Using VASP 6.6.1 with r2SCAN+rVV10, we computed the density, elastic constant C12 and Debye temperature of 11 crystals that contain boron. The results are listed in the table.

```
crystal    structure  density (g/cm³)  C12 (GPa)  elastic Debye temperature (K)
BPO4             I-4             2.84        -37                          724.2
BP       zinc blende             2.99         76                         1103.7
BAsO4            I-4             3.69        -12                          514.0
YB6            Pm-3m             3.74         30                          749.8
LaB6           Pm-3m             4.74         24                          821.1
InBSbP           R3m             5.32         42                          358.8
Sc3PbB         Pm-3m             5.75         27                          427.1
NbB2          P6/mmm             6.80        132                          857.3
MoB2          P6/mmm             7.46        134                          764.8
HfB2          P6/mmm            11.27         63                          730.1
HfRh3B         Pm-3m            12.09        152                          428.3
```

At the top end, the elastic constant C12 of HfRh3B was 152 GPa. At the bottom end was BPO4, with an elastic constant C12 of -37 GPa. Crystals with a higher elastic constant C12 tended to have a higher density as well. The trend was broken by BP and Sc3PbB: although the elastic constant C12 of BP (76 GPa) was higher than that of Sc3PbB (27 GPa), its density (2.99 g/cm³) was lower than that of Sc3PbB (5.75 g/cm³).